**Electron affinity, surface energy and ionisation energy calculated for films with (111) faces**

We calculated the electron affinity, surface energy and ionisation energy of 11 films with (111) faces with PBEsol in GPAW 26.7.0. The results are collected in the table.

| crystal | crystal structure | film | electron affinity (eV) | surface energy (J/m²) | ionisation energy (eV) |
|---|---|---|---|---|---|
| Cs2HfCl6(111) | Fm-3m | 11.9 Å | 2.64 | 0.06 | 6.83 |
| Rb2TiCl6(111) | Fm-3m | 5.7 Å | 4.44 | 0.07 | 6.74 |
| Rb2PdCl6(111) | Fm-3m | 22.7 Å | 5.42 | 0.08 | 6.66 |
| SnF2(111) | fluorite | 10.0 Å | 2.73 | 0.14 | 5.66 |
| SrCl2(111) | fluorite | 4.0 Å | 2.14 | 0.22 | 7.21 |
| CaF2(111) | fluorite | 12.5 Å | 1.29 | 0.41 | 8.10 |
| Li3As(111) | Cu3Au type | 4.5 Å | 4.12 | 0.45 | 4.15 |
| Mg2OsH6(111) | Fm-3m | 3.8 Å | 1.52 | 0.51 | 5.32 |
| Ag2O(111) | Pn-3m | 5.4 Å | 4.66 | 0.61 | 5.39 |
| Mg2Ge(111) | antifluorite | 14.7 Å | 2.93 | 0.64 | 3.29 |
| LaB6(111) | Pm-3m | 4.8 Å | 3.95 | 1.90 | 4.13 |

LaB6(111) shows the highest surface energy in the table, 1.90 J/m², while Cs2HfCl6(111) shows the lowest, 0.06 J/m². Crystals with a higher surface energy mostly have a lower ionisation energy. CaF2(111) and Rb2TiCl6(111) run against this tendency. The surface energy is 0.41 J/m² for CaF2(111) and 0.07 J/m² for Rb2TiCl6(111), but the ionisation energy of CaF2(111), 8.10 eV, is higher than that of Rb2TiCl6(111), 6.74 eV. SrCl2(111) is also an exception: its surface energy is higher than that of Rb2PdCl6(111) (0.22 J/m² against 0.08 J/m²), yet its ionisation energy is higher (7.21 eV against 6.66 eV).